## Computed density of states near the Fermi level and lattice parameter b across crystals of space group Imma that contain lead

All values below come from LDA calculations in VASP and give the density of states near the Fermi level and lattice parameter b of 6 crystals of space group Imma that contain lead.

<table>
<tr><th>crystal</th><th>DOS within 0.2 eV of the Fermi level (states/eV per atom)</th><th>b (Å)</th></tr>
<tr><td>AgPtPb</td><td>0.65</td><td>5.628</td></tr>
<tr><td>AlPtPb</td><td>0.25</td><td>6.091</td></tr>
<tr><td>MgPtPb</td><td>0.34</td><td>6.115</td></tr>
<tr><td>CdPtPb</td><td>0.38</td><td>6.225</td></tr>
<tr><td>HgPtPb</td><td>0.42</td><td>6.459</td></tr>
<tr><td>InPtPb</td><td>0.27</td><td>6.614</td></tr>
</table>

No clear trend links lattice parameter b to density of states near the Fermi level in this table. Of all entries, AgPtPb shows the smallest lattice parameter b, 5.628 Å, and InPtPb the largest lattice parameter b, 6.614 Å.